Computed band gaps for crystals of space group P-4m2 that contain oxygen

For 9 crystals of space group P-4m2 that contain oxygen, the band gaps come from calculations with BLYP in SIESTA 5.4.2. The table collects them. The structures used here were relaxed with PBEsol before these calculations were made. The mean atomic mass comes from the formula, not from the calculations.

```
crystal,band gap (eV),mean atomic mass (u)
HfNbO4,0.00,55.9
HfGeO4,1.04,52.5
HfSnO4,1.88,60.2
LaTaO4,1.99,64.0
YTaO4,2.32,55.6
HfTiO4,2.42,48.4
ScTaO4,2.52,48.3
TaAlO4,3.02,45.3
Zr3HfO8,4.12,48.3
```

Crystals with a higher mean atomic mass mostly have a smaller band gap. Compare LaTaO4 with HfNbO4. The mean atomic mass is 64.0 u for LaTaO4 and 55.9 u for HfNbO4. The band gap is 1.99 eV for LaTaO4 and 0.00 eV for HfNbO4, so it is larger for the crystal with the higher mean atomic mass. Only one element differs along ScTaO4 2.52 eV, YTaO4 2.32 eV, LaTaO4 1.99 eV, each time one row further down the group. Each step lowers the band gap. A similar mean atomic mass does not mean a similar band gap. HfNbO4 has 55.9 u and YTaO4 has 55.6 u, but their band gaps are 0.00 eV and 2.32 eV. Calculated with BLYP, band gaps tend to fall below measured values.